# A table of crystals of four elements: band gaps

Using r2SCAN in VASP, we calculated the band gaps of 8 crystals of four elements, and the results are collected in the table below. Before any of these values were calculated, the structures were relaxed using LDA. Mean atomic masses come straight from the formulae rather than from the calculations.

| crystal | structure | mean atomic mass (u) | band gap (eV) |
|---|---|---|---|
| Sr3Ti2SnO9 | P-3m1 | 41.4 | 3.1 |
| AlAuC2O6 | R-3 | 34.4 | 2.0 |
| YScGaN3 | P3m1 | 40.9 | 1.2 |
| BaMnSO2 | P4/mmm | 51.3 | 0.0 |
| AlCuAgPt | P4/mmm | 98.4 | 0.0 |
| In2Cu2Se3S | C2 | 78.2 | 0.2 |
| Ti2Fe4SnC | P4/mmm | 56.2 | 0.0 |
| CrMoSe2C2 | P2/m | 55.0 | 0.0 |

The 3 crystals that contain oxygen have a mean band gap of 1.7 eV, against 0.3 eV for the rest. On the whole, crystals with a larger band gap have a lower mean atomic mass, though the rule is not strict. The comparison of In2Cu2Se3S with BaMnSO2 goes against the trend. With 0.2 eV to 0.0 eV, In2Cu2Se3S has the larger band gap, but with 78.2 u to 51.3 u, its mean atomic mass is the higher of the two.